**Computed effective hole mass and mean nearest-neighbour distance for a set of crystals that contain lead**

Using VASP 6.6.1 at the PBE level, we calculated the effective hole mass and mean nearest-neighbour distance of 11 crystals that contain lead. The results are tabulated below.

| crystal | structure | hole mass (mₑ) | mean nearest-neighbour distance (Å) |
|---|---|---|---|
| MgPbC2N4 | C2/m | 0.4 | 1.53 |
| SiPbO4 | I4_1md | 1.8 | 1.83 |
| Li6PbO5 | I4mm | 1.6 | 1.97 |
| Ti2SnPbO6 | P4/mmm | 0.4 | 2.14 |
| ZnPb2Cl6 | I4/mmm | 0.9 | 2.68 |
| CsPbCl2F | Cmmm | 0.3 | 2.87 |
| Pb12TeSeS10 | C2/m | 0.1 | 3.01 |
| Pb2SeS | Imma | 0.1 | 3.04 |
| CsPbBr2Cl | P4/mmm | 0.2 | 3.18 |
| Tl2SnPbI6 | P4/mmm | 0.1 | 3.37 |
| CsPbI3 | P4/mbm | 0.2 | 3.39 |

As a rule, though not in every case, the mean nearest-neighbour distance is smaller where the effective hole mass is larger. For CsPbI3 and Pb12TeSeS10 the pattern is reversed: CsPbI3 has the larger effective hole mass (0.2 mₑ vs 0.1 mₑ) but the larger mean nearest-neighbour distance (3.39 Å vs 3.01 Å). The comparison of Li6PbO5 with MgPbC2N4 also runs counter to the trend. With 1.6 mₑ, Li6PbO5 has the larger effective hole mass (the value for MgPbC2N4 is 0.4 mₑ), but its mean nearest-neighbour distance of 1.97 Å is larger than the 1.53 Å obtained for MgPbC2N4. CsPbI3 tops the table for mean nearest-neighbour distance with 3.39 Å, while MgPbC2N4 comes last with 1.53 Å.